**Volume per atom and density of elemental crystals, calculated values**

The table below gives the volume per atom and density of 12 elemental crystals, all calculated with SevenNet-0 in SevenNet.

| crystal | volume per atom (Å³) | density (g/cm³) |
|---|---|---|
| Fe (fcc) | 10.67 | 8.7 |
| Co (bcc) | 10.92 | 9.0 |
| V (bcc) | 13.49 | 6.3 |
| Rh (P6_3/mmc) | 14.26 | 12.0 |
| Pt (Cmcm) | 15.74 | 20.6 |
| Al (P6_3/mmc) | 16.46 | 2.7 |
| Ag (I4/mmm) | 18.09 | 9.9 |
| Ga (bcc) | 19.10 | 6.1 |
| Li (hcp) | 20.13 | 0.6 |
| Ge (I4/mmm) | 25.16 | 4.8 |
| Na (bcc) | 37.17 | 1.0 |
| Ca (bcc) | 41.56 | 1.6 |

There is a tendency for the density to be lower in crystals whose volume per atom is larger. Not every pair follows the tendency. Pt has a larger volume per atom than Fe (15.74 Å³ against 10.67 Å³), yet its density of 20.6 g/cm³ is higher than the 8.7 g/cm³ of Fe. The mean atomic mass is 195.1 u for Pt and 55.8 u for Fe. That difference explains why Pt is the denser crystal despite its larger volume per atom, since density is mean atomic mass divided by volume per atom. Pt has the highest density in the table (20.6 g/cm³). The lowest density belongs to Li (0.6 g/cm³).